This table covers 12 crystals of four elements. Its columns give the density, elastic constant C12 and shear modulus. The numbers come from SevenNet-l3i5 calculations run in SevenNet 0.13.0.

| crystal | structure | density (g/cm³) | C12 (GPa) | shear modulus (GPa) |
|---|---|---|---|---|
| Lu2CdSiO6 | R-3 | 8.19 | 135.96 | 56 |
| Ga3InCd2O8 | R-3m | 6.40 | 107.46 | 50 |
| LaFeSO2 | P4/mmm | 5.83 | 153.47 | 45 |
| RbLaZr2O6 | P4/mmm | 5.67 | 73.19 | 80 |
| Y2CdSiO6 | R-3 | 5.66 | 128.63 | 48 |
| Ba6GaBiO2 | P4/mmm | 5.54 | 21.14 | 13 |
| Li2NbBiO6 | P4/m | 5.42 | 105.00 | 63 |
| Ti2NbP2C | P3m1 | 5.27 | 84.33 | 69 |
| CoNi2SO6 | R3 | 5.21 | 96.04 | 44 |
| Al2GaInSe6 | R3 | 5.16 | 59.21 | 11 |
| Ga4SbAs2P | R3m | 4.97 | 43.15 | 29 |
| LiZr4CuS8 | F-43m | 3.93 | 64.37 | 19 |

A pattern appears when we sort by elastic constant C12. As the elastic constant C12 becomes higher, the density mostly becomes higher. Some crystals may break the pattern. Be careful with this trend. For Li2NbBiO6, the elastic constant C12 is 105.00 GPa and the density is 5.42 g/cm³. For RbLaZr2O6, the elastic constant C12 is 73.19 GPa and the density is 5.67 g/cm³. Here the higher elastic constant C12 comes with a density that is lower. Here is one more case that does not follow the tendency. It concerns CoNi2SO6 and Ba6GaBiO2. CoNi2SO6 has a higher elastic constant C12 than Ba6GaBiO2 (96.04 GPa and 21.14 GPa). But CoNi2SO6 has a lower density (5.21 g/cm³ and 5.54 g/cm³). Let us compare averages. The 3 crystals that contain cadmium have a mean density of 6.75 g/cm³. The rest have a mean density of 5.22 g/cm³. Let us start with the density. Lu2CdSiO6 has the highest density in the table, at 8.19 g/cm³. LiZr4CuS8 has the lowest, at 3.93 g/cm³.